Table of point defects in crystals that contain silicon: defect formation energy and density of states near the Fermi level

Calculated defect formation energy and density of states near the Fermi level are given for 14 point defects in crystals that contain silicon. The calculations were done with r2SCAN in GPAW.

```
crystal     crystal structure                                                     defect  defect formation energy (eV)  DOS within 0.4 eV of the Fermi level (states/eV per atom)
W4MoSi10                 Immm           Mo-on-W antisite (site 1 of 2), cell of 30 atoms                          -0.5                                                       0.10
Si2GeC                    R3m                         C-on-Ge antisite, cell of 28 atoms                          -1.2                                                       0.12
Si4GeSn2C5                 Pm           C-on-Sn antisite (4-fold site), cell of 24 atoms                           1.8                                                       0.13
SrAl2Si2                P-3m1                        Si-on-Al antisite, cell of 30 atoms                           0.9                                                       0.13
WMoSi4                 P2_1/m                           O interstitial, cell of 25 atoms                           1.9                                                       0.14
NbWMoSi6                 Fmm2                           B interstitial, cell of 28 atoms                           0.9                                                       0.14
CaSi2                    R-3m                          Si interstitial, cell of 25 atoms                           3.2                                                       0.22
Pd6Si2Ge                P-62m                Pd vacancy (11-fold site), cell of 26 atoms                           1.4                                                       0.22
CoNiSi4                  R-3m                        Si-on-Co antisite, cell of 24 atoms                           3.9                                                       0.24
TiTaMo2Si8               C222                               Mo vacancy, cell of 23 atoms                           3.0                                                       0.31
NiSi                     Pnma                        Si-on-Ni antisite, cell of 32 atoms                           2.1                                                       0.32
WMo3Si4Ge4               P4mm  Ge vacancy (next to 5 Ge, 4 Mo and 1 W), cell of 23 atoms                           1.7                                                       0.38
ZrPtSi2                Pmc2_1                               Pt vacancy, cell of 31 atoms                           2.4                                                       0.45
Cr3Si                   Pm-3n                               Si vacancy, cell of 31 atoms                           4.1                                                       0.64
```

Of all entries, the density of states near the Fermi level of the Si vacancy in Cr3Si is highest (0.64 states/eV per atom). That of the Mo-on-W antisite in W4MoSi10 is lowest (0.10 states/eV per atom). When the crystals are compared, a higher density of states near the Fermi level is usually matched by a higher defect formation energy. The Ge vacancy in WMo3Si4Ge4 is an exception. Its density of states near the Fermi level is higher than that of the Si interstitial in CaSi2 (0.38 states/eV per atom against 0.22 states/eV per atom). Yet its defect formation energy, 1.7 eV, is lower than that of the Si interstitial in CaSi2, 3.2 eV. The defect energies are for neutral defects, with atoms exchanged with the pure elements.